### Crystals of two elements and their calculated Poisson's ratio and elastic constant C11

Below are calculated values of the Poisson's ratio and elastic constant C11 for 11 crystals of two elements, obtained with WC in SIESTA 5.4.2.

| crystal | structure | Poisson's ratio | C11 (GPa) |
|---|---|---|---|
| TiN | rock salt | 0.23 | 635.55 |
| TiC | rock salt | 0.21 | 553.26 |
| TaFe3 | Fm-3m | 0.33 | 311.81 |
| Al2Pt | antifluorite | 0.36 | 178.20 |
| ZnO | zinc blende | 0.39 | 171.22 |
| Zn3Au | P-6m2 | 0.34 | 170.35 |
| BaO | NiAs type | 0.32 | 123.39 |
| MgZr | CsCl type | 0.32 | 89.98 |
| NaGe2 | CdI2 type | 0.29 | 88.03 |
| SrTe2 | I4/mcm | 0.28 | 62.16 |
| CaTl | CsCl type | 0.27 | 47.85 |

Across this set, knowing the elastic constant C11 of a crystal says little about its Poisson's ratio. The highest Poisson's ratio in the table belongs to ZnO, at 0.39, while TiC has the lowest, at 0.21.